The following 14 crystals that contain silicon were calculated with PBEsol0 in PySCF. The table gives their minimum direct gaps. Before the present calculations, each structure was relaxed with r2SCAN. The mean atomic mass is computed from the formula and is not an output of the calculations.

```
crystal,minimum direct gap (eV),mean atomic mass (u)
SiC (P-6m2),4.57,20.05
SiGeO4 (Cmmm),5.64,27.45
SiGe2C3 (P3m1),4.15,34.90
Si3Ge (P3m1),1.99,39.22
Si7Sn (Amm2),1.60,39.41
FeSi (P2_13),2.21,41.97
Si5Ge3 (Amm2),1.76,44.79
SiGe (zinc blende),3.47,50.36
SiGe (P-6m2),1.80,50.36
SiGe3 (P3m1),1.20,61.49
Si3Ge4Sn (Pmm2),1.56,61.69
RuSi (P2_13),1.48,64.58
SiSn (P-6m2),1.31,73.40
SiSn (zinc blende),2.25,73.40
```

Crystals with a higher mean atomic mass tend to have a smaller minimum direct gap, though not without exception. The tendency does not hold for SiSn (zinc blende) and Si7Sn. Although SiSn (zinc blende) has a higher mean atomic mass (73.40 u against 39.41 u), its minimum direct gap is larger (2.25 eV against 1.60 eV). The minimum direct gap ranges from 1.20 eV for SiGe3 to 5.64 eV for SiGeO4.